The table lists lattice parameter a, maximum zone-centre phonon frequency without LO shift and minimum optical phonon frequency for 7 crystals of space group F-43m that contain chlorine, calculated with PET-MAD-S 1.6 in UPET.

```
crystal       a (Å)  max. phonon at Γ, no LO shift (cm⁻¹)  min. optical phonon at Γ (cm⁻¹)
CsRbYTlCl6   11.331                                286.66                              -63
CsRbTlBiCl6  11.379                                272.82                              -61
CsRbTlSbCl6  11.254                                261.59                              -58
CsNaGeCl6    10.255                                310.62                               28
CsRbLiInCl6  10.247                                289.53                               29
CsRbInCuCl6  10.162                                270.49                               41
CsRbPtCl6    10.185                                333.35                               62
```

- The lattice parameter a is largest for CsRbTlBiCl6 (11.379 Å) and smallest for CsRbInCuCl6 (10.162 Å).
- A larger lattice parameter a tends to go with a lower minimum optical phonon frequency, with some exceptions.
- The trend does not hold for CsRbTlBiCl6 and CsRbYTlCl6. CsRbTlBiCl6 has the larger lattice parameter a, 11.379 Å against 11.331 Å, but its minimum optical phonon frequency is higher, -61 cm⁻¹ against -63 cm⁻¹.

The table gives imaginary frequencies as negative values. Any such value means that the structure is not stable in this form. Calculations of this kind cannot tell whether each crystal can be made, and some of them exist only on paper.